### Results for crystals that contain nitrogen: density, formation energy and mean nearest-neighbour distance

The values below are density, formation energy and mean nearest-neighbour distance of 6 crystals that contain nitrogen, computed with r2SCAN as implemented in the unnamed plane-wave code. Mean atomic masses are taken from the formulas, while all other values are calculated.

| crystal | structure | density (g/cm³) | mean atomic mass (u) | formation energy (eV/atom) | mean nearest-neighbour distance (Å) |
|---|---|---|---|---|---|
| Hf3TiN4 | Pmmm | 11.90 | 80 | -1.883 | 2.2174 |
| Ti3Cr2N5 | C2/m | 5.71 | 32 | -1.482 | 2.0760 |
| Hf3AlN | Cmcm | 11.52 | 115 | -1.053 | 2.3635 |
| Ga4P3N | R3m | 4.46 | 48 | -0.359 | 2.2042 |
| Ga5As2P2N | R3m | 4.92 | 57 | -0.325 | 2.2607 |
| SrN6 | Fddd | 2.73 | 25 | -0.231 | 1.3864 |

In this table, the formation energy tends to fall as the density rises. Against this tendency, Hf3AlN combines a higher density than Ti3Cr2N5 (11.52 g/cm³ against 5.71 g/cm³) with a formation energy that is higher (-1.053 eV/atom against -1.482 eV/atom).